# Computed distance to the site's neighbours and change in volume per atom of selected point defects in crystals that contain cobalt

The table lists the distance to the site's neighbours and change in volume per atom of 17 point defects in crystals that contain cobalt, calculated with PBE in GPAW.

```
crystal     crystal structure                                                               defect  mean distance to neighbours (Å)  change in volume (%)
AlCo4CuSe8              F-43m                                                             6.25% As                           2.3721                 -0.17
Co2Pd                  I4/mmm                                                               20% Ni                           2.6035                 -2.48
ZrCoBi           half-Heusler                                                               25% Fe                           2.7076                  0.93
ZrHfCo4Si4               Cmmm                                                               25% Ge                           2.3274                  2.11
Fe5CoRh4                 P4/m                                                               20% Pt                           2.7550                  2.55
Co                   P6_3/mmc                                                               25% Fe                           2.5258                  2.05
CoGe                    P2_13                                                             6.25% Cu                           2.6768                  0.88
Co3Sn2S2                 R-3m                                                               25% Sb                           2.7471                  0.40
YGa5Co                 P4/mmm                                           Ni-doped, cell of 28 atoms                           2.5042                  0.49
Co2PdPtSi2              P-4m2                                                             12.5% Cu                           2.3766                  0.76
CoNi3Si8                Pm-3m                                                             12.5% As                           2.4277                  3.85
ZrCo6Ge6               P6/mmm                                           Bi-doped, cell of 39 atoms                           2.5758                  2.26
Co6WMo                  P-6m2                                                             16.7% Ni                           2.5406                  0.30
NbCo2                    R-3m                      25% Ni, +0.5% biaxial strain in the (111) plane                           2.3653                  0.53
Hf4Co7Ge6               Im-3m                                                               25% Zr                           2.8076                  0.27
AlCo                   P4/mmm  Ge-doped, −0.5% biaxial strain in the (001) plane, cell of 32 atoms                           2.4496                  0.49
GaCo                CsCl type                                           Al-doped, cell of 32 atoms                           2.5019                 -0.20
```

Change in volume per atom and distance to the site's neighbours show no systematic correlation here. For the subset of 3 crystals that contain silicon, the mean change in volume per atom is 2.24 %. For the remaining crystals it is 0.59 %. Among the listed crystals, change in volume per atom is largest for CoNi3Si8 with 12.5% As (3.85 %) and smallest for Co2Pd with 20% Ni (-2.48 %).